## Computed lattice parameter a and formation energy for crystals of space group P3m1 that contain arsenic

For 10 crystals of space group P3m1 that contain arsenic, the table gives the lattice parameter a and formation energy as calculated with AM05 in VASP 6.6.1. The mean atomic mass follows from the formula alone and is not a result of the calculations.

```
crystal        a (Å)  mean atomic mass (u)  formation energy (eV/atom)
CdHgAsCl      4.4688                105.84                     -0.2175
Ga2In4Sb3As3  4.3766                 99.06                     -0.1283
Al2InSb2As    4.3364                 81.20                     -0.1074
Ga2In4As3P3   4.1366                 76.37                     -0.2306
Al2GaSb2As    4.2422                 73.69                     -0.1616
SrAl2InAs     4.3810                 66.27                     -0.2285
Al2BSb2As     4.0128                 63.87                      0.1049
GaAlAs2       4.0053                 61.64                     -0.3551
SrAl2GaAs     4.2247                 57.25                     -0.3610
SrZnAl2As     4.1144                 56.38                     -0.2432
```

Of all crystals listed, CdHgAsCl shows the largest lattice parameter a, at 4.4688 Å, while GaAlAs2 shows the smallest, at 4.0053 Å. In most cases, the crystal with the higher mean atomic mass also has the larger lattice parameter a. Compared with SrAl2InAs, Al2InSb2As has a higher mean atomic mass (81.20 u against 66.27 u) but a smaller lattice parameter a (4.3364 Å against 4.3810 Å), contrary to the trend.